Band gap, ionisation energy and electron affinity across films with (100) faces that contain tellurium

The table lists band gap, ionisation energy and electron affinity for 8 films with (100) faces that contain tellurium, all computed with r2SCAN in VASP. The crystal structures used here were relaxed with PBE first.

```
crystal               crystal structure                     film  band gap (eV)  ionisation energy (eV)  electron affinity (eV)
CaHfTeO2(100)                      I4mm                    7.6 Å          1.379                    3.10                   1.725
Pb3TeSe2(100)                      Immm                   12.8 Å          1.323                    4.74                   3.417
AgInTe2(100)                    P-42_1m                   14.7 Å          1.121                    5.35                   4.232
Sr3Cd3Ge3Te8Se4(100)                  –  13 Å, Se at the surface          0.970                    5.64                   4.671
RbCuTe(100)                      P4/nmm                   11.8 Å          0.970                    2.91                   1.937
Sc2GeTe2Se2(100)                   Imm2                    8.6 Å          0.692                    4.73                   4.036
InTe(100)                        I4/mcm                   12.9 Å          0.575                    5.16                   4.583
RuTeSe(100)                      Pmn2_1                    9.8 Å          0.196                    5.03                   4.839
```

The ionisation energy and the electron affinity tend to move together: higher ionisation energy, larger electron affinity. AgInTe2(100) and RuTeSe(100) go against this: AgInTe2(100) has the higher ionisation energy (5.35 eV vs 5.03 eV), yet its electron affinity is smaller (4.232 eV vs 4.839 eV). Averaged over the 4 crystals that contain selenium, the electron affinity is 4.241 eV, against 3.119 eV for the rest. At 4.839 eV, the electron affinity of RuTeSe(100) is the largest here. The electron affinity of CaHfTeO2(100), 1.725 eV, is the smallest.